Calculated defect formation energy and maximum shift of a host atom of point defects in crystals that contain titanium

The following table covers 10 point defects in crystals that contain titanium. Their defect formation energy and maximum shift of a host atom are not measured values but results of PET-OMAD-S calculations that I carried out with UPET.

```
crystal      crystal structure                                                defect  defect formation energy (eV)  max. shift of a host atom (Å)
TiNbC2                    R-3m                           C vacancy, cell of 27 atoms                           0.6                            0.1
TiSn3Te4S4                 R3m            S vacancy (next to 3 Sn), cell of 23 atoms                           1.3                            0.2
TiB2                    P6/mmm                           B vacancy, cell of 23 atoms                           1.4                            0.0
TiZn3               Cu3Au type                          Zn vacancy, cell of 31 atoms                           1.4                            0.0
Ti4NiPt3Si8                 Pm  Si vacancy (next to 4 Pt and 2 Ti), cell of 31 atoms                           1.6                            0.4
Hf2Ti3CN4                 R-3m            N vacancy (next to 6 Ti), cell of 39 atoms                           2.9                            0.1
TiMo6                     C2/m           Mo vacancy (next to 8 Mo), cell of 27 atoms                           3.1                            0.0
TiAs                  P6_3/mmc            As vacancy (site 1 of 2), cell of 31 atoms                           3.5                            0.0
TiTaSi4                   F222                          Ti vacancy, cell of 35 atoms                           4.0                            0.1
Hf2Ti3NbC6                C2/m            Ti vacancy (site 2 of 2), cell of 23 atoms                           8.8                            0.1
```

The defect formation energy ranges from 0.6 eV for the C vacancy in TiNbC2 to 8.8 eV for the Ti vacancy in Hf2Ti3NbC6. In this table, the defect formation energy and the maximum shift of a host atom show no clear relation to each other.

All defects considered here are neutral. Their energies are given for atoms exchanged with the pure elements.